A table of minimum direct gaps for crystals of four elements

We calculated the minimum direct gaps of 7 crystals of four elements using HSE06 as implemented in VASP 6.6.1. The table below collects the values. All crystal structures had been relaxed beforehand using PBEsol. The mean atomic mass in the table was not a result of the calculations. It followed directly from the chemical formula.

\begin{tabular}{lrrr}
\hline
crystal & structure & minimum direct gap (eV) & mean atomic mass (u) \\
\hline
Na2BiSbO6 & R3 & 1.73 & 47.3 \\
Sr2ZrTiO6 & I4/m & 4.23 & 41.0 \\
SiGeSn2O8 & I-4 & 3.42 & 38.8 \\
AlGaCu2O4 & C2/m & 3.17 & 36.0 \\
SrZrAl2O6 & P4/mmm & 3.79 & 32.9 \\
Y2ScGaN4 & C2/m & 2.42 & 43.6 \\
LaScAl2O6 & P-3m1 & 5.46 & 33.4 \\
\hline
\end{tabular}

No crystal in the table exceeded the minimum direct gap of LaScAl2O6, which came to 5.46 eV, and none fell below the 1.73 eV of Na2BiSbO6. Broadly, the crystals with the larger minimum direct gaps were those with the lower mean atomic masses. A counterexample came from Sr2ZrTiO6 and AlGaCu2O4: with 4.23 eV the minimum direct gap of Sr2ZrTiO6 was larger than the 3.17 eV of AlGaCu2O4, but its mean atomic mass of 41.0 u was higher than 36.0 u. Among the 3 crystals that contain aluminium, the minimum direct gap averaged 4.14 eV, against 2.95 eV among the rest.